# Density of states near the Fermi level and density for a set of crystals of two elements

I run vdW-DF calculations in SIESTA for 9 crystals of two elements, and the table shows the resulting density of states near the Fermi level and density.

```
crystal,structure,DOS within 0.2 eV of the Fermi level (states/eV per atom),density (g/cm³)
AgAu,CsCl type,0.268,13.39
TaN,WC type,0.034,14.45
AgAu,WC type,0.283,13.50
AgAu,R-3m,0.284,13.47
Co3Mo,Cu3Au type,0.895,9.49
FeS,rock salt,1.732,4.68
NbO2,rutile,0.561,5.61
ReO2,rutile,0.659,10.74
TaCo3,Cu3Au type,1.072,11.94
```

- FeS has the highest density of states near the Fermi level in the table, 1.732 states/eV per atom, and TaN the lowest, 0.034 states/eV per atom.
- I see a tendency for the density to be lower in crystals whose density of states near the Fermi level is higher.
- TaCo3 and NbO2 go against this: TaCo3 has the higher density of states near the Fermi level (1.072 states/eV per atom against 0.561 states/eV per atom), yet its density is higher, 11.94 g/cm³ against 5.61 g/cm³.
- The crystals that contain gold (3 of them) have a mean density of states near the Fermi level of 0.278 states/eV per atom, the others one of 0.826 states/eV per atom.